This table reports calculated mean nearest-neighbour distance, ionisation energy and minimum direct gap for 14 films that contain oxygen. The calculations were made with vdW-DF-cx in SIESTA 5.4.2.

```
crystal            crystal structure    film  mean nearest-neighbour distance (Å)  ionisation energy (eV)  minimum direct gap (eV)
Ba2SnO4(001)                  I4/mmm  13.3 Å                               2.2704                     3.5                     2.45
Li2O(111)               antifluorite  13.4 Å                               2.0341                     3.8                     3.38
Sr2ZnCu2S2O2(100)             I4/mmm   7.9 Å                               2.2501                     4.0                     1.05
HfO2(100)                   P4_2/nmc   5.3 Å                               2.0667                     4.6                     2.66
Al2CuAgO4(11-20)               P-6m2   4.4 Å                               1.8511                     4.8                     1.02
ZnO(001)                   rock salt  10.7 Å                               2.1262                     4.9                     2.35
MgO(001)                   rock salt  10.5 Å                               2.1241                     5.1                     3.84
InCuO2(11-20)                    R3m   3.5 Å                               1.9650                     5.1                     0.95
KCaCO3F(11-20)                 P-6m2  10.3 Å                               1.7827                     5.7                     4.39
InGaZnO4(11-20)                  R3m   6.6 Å                               1.9576                     6.4                     1.65
SnO2(001)                     rutile   6.4 Å                               2.0271                     6.9                     0.53
TiSiO4(010)                     Cmmm   9.4 Å                               1.8319                     7.3                     0.60
SiGeO4(010)                     Cmmm  12.4 Å                               1.8111                     7.8                     1.86
GeO2(100)                   P4_32_12   5.0 Å                               1.7944                     8.4                     3.22
```

- The table shows a general trend of smaller mean nearest-neighbour distances in crystals with higher ionisation energies.
- Compared with Li2O(111), ZnO(001) has a higher ionisation energy, 4.9 eV against 3.8 eV. Its mean nearest-neighbour distance, however, is larger: 2.1262 Å for ZnO(001) and 2.0341 Å for Li2O(111).
- At 2.2704 Å, the mean nearest-neighbour distance of Ba2SnO4(001) is the largest in the set. The smallest mean nearest-neighbour distance belongs to KCaCO3F(11-20), with 1.7827 Å.